Calculated Debye temperature, elastic constant C12 and maximum zone-centre phonon frequency without LO shift of crystals that contain palladium

With PET-MAD-S 1.6 in UPET 0.3.1, the Debye temperature, elastic constant C12 and maximum zone-centre phonon frequency without LO shift were calculated for 12 crystals that contain palladium. The table collects the results. The column for mean atomic mass comes straight from the formula of each crystal, not from the calculations.

```
crystal,structure,elastic Debye temperature (K),C12 (GPa),mean atomic mass (u),"max. phonon at Γ, no LO shift (cm⁻¹)"
Li2AlPd,F-43m,354.0,57,36.8,433.53
LaPd2Sn,P4/mmm,161.7,81,117.6,148.94
YPdGe,half-Heusler,253.9,68,89.3,178.86
PdSnH6,R-3,293.4,3,28.9,1775.54
Hf4PdPt3Ge4,P-43m,266.0,127,141.3,211.42
InPd5,R32,250.4,131,107.8,199.12
Ti3Pd2,I4/mmm,343.0,109,71.3,275.47
K2PdF4,P4/mmm,250.8,13,37.2,524.49
Cu2PdO4,I4_1/a,425.3,103,42.5,643.41
Pd3Mo,I4/mmm,350.0,170,103.8,206.02
Cu2PdH2,I4/mmm,332.6,88,47.1,1268.67
PdIrGe,P4/nmm,249.3,107,123.8,297.20
```

Sorting by elastic constant C12 brings out a trend: the mean atomic mass is mostly higher where the elastic constant C12 is higher, even if not in every case. For Ti3Pd2 and LaPd2Sn the tendency is reversed: elastic constant C12 109 GPa against 81 GPa, mean atomic mass 71.3 u against 117.6 u, so Ti3Pd2 has the higher elastic constant C12 but the lower mean atomic mass. For Ti3Pd2 the elastic constant C12 is 109 GPa, for PdIrGe it is 107 GPa, almost the same. The mean atomic mass differs clearly, with 71.3 u for Ti3Pd2 and 123.8 u for PdIrGe. At the top end of the elastic constant C12 range stands Pd3Mo with 170 GPa. The bottom end is PdSnH6 with 3 GPa.